The table lists transverse speed of sound, longitudinal speed of sound and elastic constant C13 for 14 crystals of space group I4/mmm, calculated with MACE-MPA-0 in MACE.

| crystal | transverse speed of sound (km/s) | longitudinal speed of sound (km/s) | C13 (GPa) |
|---|---|---|---|
| V4Pd5 | 2.5 | 5.0 | 137.60 |
| V7Ir | 2.8 | 6.0 | 153.13 |
| SrGa2Pd2 | 1.8 | 3.5 | 48.31 |
| TaNb4N5 | 2.9 | 6.6 | 200.02 |
| Al3Fe2 | 4.3 | 7.3 | 105.16 |
| La2YO2 | 2.0 | 3.5 | 15.48 |
| K5Sr2Sb3 | 1.8 | 3.1 | 9.07 |
| La2CoO4 | 2.8 | 5.5 | 106.54 |
| HfTi2C3 | 5.0 | 8.1 | 94.03 |
| Au8Pt | 1.2 | 3.1 | 135.70 |
| Co4Rh | 3.3 | 6.0 | 180.66 |
| Zr3NbO8 | 3.8 | 7.6 | 95.85 |
| NbSi2 | 4.2 | 7.3 | 103.19 |
| Hf2VN3 | 3.2 | 6.1 | 176.61 |

In this set, the longitudinal speed of sound does not follow the elastic constant C13 in any clear way. The elastic constant C13 ranges from 9.07 GPa for K5Sr2Sb3 to 200.02 GPa for TaNb4N5. Mean elastic constant C13: 155.78 GPa for the 3 crystals that contain vanadium, 99.46 GPa for the rest.